## Transverse speed of sound and Poisson's ratio for crystals that contain lead

Calculated values (PET-OMat-S, UPET) of the transverse speed of sound and Poisson's ratio are tabulated for 15 crystals that contain lead.

| crystal | structure | transverse speed of sound (km/s) | Poisson's ratio |
|---|---|---|---|
| Sc3PbB | Pm-3m | 3.464 | 0.175 |
| Zn2PbN2 | P2/m | 2.306 | 0.208 |
| Si5SnPbC5 | P3 | 4.370 | 0.209 |
| Na4Li8HgPb3 | Pm-3m | 1.718 | 0.225 |
| Pb6SeS5 | P-3m1 | 1.859 | 0.272 |
| ZrTiPb2O6 | P4/mmm | 3.227 | 0.281 |
| Pb2Se3S | R-3m | 1.394 | 0.288 |
| Pb4TeSeS2 | P2/m | 1.734 | 0.288 |
| HfTiPb2N4 | Pmc2_1 | 1.993 | 0.310 |
| Cr6GaPb | Pm-3 | 2.702 | 0.316 |
| Na4Li8Hg3Pb | Pm-3m | 1.333 | 0.317 |
| LaSn2Pb | P4/mmm | 1.566 | 0.321 |
| CdPb3Se2S2 | R3m | 1.575 | 0.340 |
| ThNiPb | P-62m | 1.583 | 0.352 |
| TaPb2BiS6 | C2/m | 1.681 | 0.358 |

Of all entries, the Poisson's ratio is highest for TaPb2BiS6, at 0.358, and lowest for Sc3PbB, at 0.175. A tendency is seen for the transverse speed of sound to be lower in crystals whose Poisson's ratio is higher. An exception is Cr6GaPb: its Poisson's ratio is higher than that of Na4Li8HgPb3 (0.316 against 0.225), yet its transverse speed of sound is higher (2.702 km/s against 1.718 km/s). The tendency is also not followed by TaPb2BiS6 when compared with Pb2Se3S. Although a higher Poisson's ratio is recorded for TaPb2BiS6 (0.358, against 0.288 for Pb2Se3S), its transverse speed of sound of 1.681 km/s is higher than that of Pb2Se3S, which is 1.394 km/s. For Cr6GaPb and Na4Li8Hg3Pb, the Poisson's ratios nearly coincide at 0.316 and 0.317, whereas the transverse speed of sound is 2.702 km/s for Cr6GaPb and 1.333 km/s for Na4Li8Hg3Pb.